## Crystals that contain niobium: computed density, formation energy and volume per atom

We calculate the density, formation energy and volume per atom of 14 crystals that contain niobium with SevenNet-0, using SevenNet 0.13.0, and collect the results in the table below.

\begin{tabular}{lrrr}
\hline
crystal & density (g/cm³) & formation energy (eV/atom) & volume per atom (Å³) \\
\hline
NaNbO3 (R-3) & 4.03 & -2.4520 & 13.5 \\
NaNbO3 (R3c) & 4.33 & -2.4525 & 12.6 \\
ZrNbSi2O8 (I-4m2) & 4.58 & -2.8288 & 11.1 \\
TiNbO4 (Cmmm) & 4.94 & -2.7580 & 11.5 \\
NaLaTiNbO6 (F-43m) & 5.26 & -2.8480 & 12.6 \\
TiNb2O6 (P-3m1) & 5.97 & -2.5122 & 10.2 \\
Nb3Al5Co4 (Pm) & 6.35 & -0.3488 & 14.2 \\
TiNb2C3 (Immm) & 6.77 & -0.6824 & 11.0 \\
ScNbPb2O6 (Pmm2) & 7.31 & -2.2860 & 14.7 \\
ZrHfNb2N4 (P2/m) & 9.25 & -1.3596 & 11.5 \\
TaNb2VN4 (P4/mmm) & 9.35 & -0.8965 & 10.5 \\
NbCo4Mo (F-43m) & 9.41 & -0.1532 & 12.5 \\
NbMo2 (CdI2 type) & 9.46 & -0.1820 & 16.7 \\
Zr2Hf2TaNbN6 (C2) & 10.65 & -1.5010 & 11.7 \\
\hline
\end{tabular}

Among the crystals, NbCo4Mo reaches the highest formation energy with -0.1532 eV/atom, while NaLaTiNbO6 shows the lowest formation energy with -2.8480 eV/atom. In most cases a higher formation energy comes with a higher density. A case that does not fit is the comparison of NaNbO3 (R-3) (formation energy -2.4520 eV/atom, density 4.03 g/cm³) with NaLaTiNbO6 (formation energy -2.8480 eV/atom, density 5.26 g/cm³), where the higher formation energy is accompanied by a lower density. The mean formation energy is -2.5911 eV/atom among the 7 crystals that contain oxygen and -0.7319 eV/atom among the others.